For this part of the work we calculated the mean nearest-neighbour distance, work function and surface energy of 15 films that contain silicon, using r2SCAN as implemented in the unnamed plane-wave code, and the results are collected in the table below.

```
crystal          crystal structure    film  mean nearest-neighbour distance (Å)  work function (eV)  surface energy (J/m²)
Y2AlSi2(100)                  Immm  12.2 Å                               2.6668                3.57                    1.5
BaSrSi4(110)                C222_1   6.7 Å                               2.6322                3.32                    0.9
LaAlSi2(11-20)               P-3m1   4.2 Å                               2.5876                3.80                    1.0
HfTiSi2Ge2(110)               F222   4.3 Å                               2.5680                4.12                    1.3
ThCu2Si2(100)               P4/nmm   8.2 Å                               2.5004                4.08                    1.5
YIr2Si2(100)                I4/mmm   8.0 Å                               2.4907                4.44                    2.3
Mo2SiGe(100)                  P2_1  14.8 Å                               2.4878                4.35                    1.9
MoSi2(11-20)                P6_222   3.8 Å                               2.4752                4.49                    2.2
PdSi(100)                     Pnma  13.9 Å                               2.4186                4.97                    1.7
TiFe2Si(110)               Heusler   9.9 Å                               2.4017                4.40                    3.0
Pt2Si(10-10)                 P-62m  22.5 Å                               2.4009                5.15                    1.5
FeSi(110)                CsCl type  17.4 Å                               2.3261                4.97                    1.9
HfCoNiSi2(100)               I-4m2   3.7 Å                               2.2334                4.44                    2.3
Ti2SiC(010)                 Pmc2_1   9.4 Å                               2.1856                4.31                    2.3
Si2GeSnC2(100)               I-4m2   6.9 Å                               2.0027                4.57                    1.4
```

The mean nearest-neighbour distance ranges from 2.0027 Å for Si2GeSnC2(100) up to 2.6668 Å for Y2AlSi2(100). On the whole, crystals with a larger mean nearest-neighbour distance tend to have a smaller work function, although the trend is not without exceptions. This tendency does not hold everywhere. MoSi2(11-20) has a larger mean nearest-neighbour distance than Ti2SiC(010) (2.4752 Å against 2.1856 Å), yet its work function of 4.49 eV is larger than the 4.31 eV of Ti2SiC(010).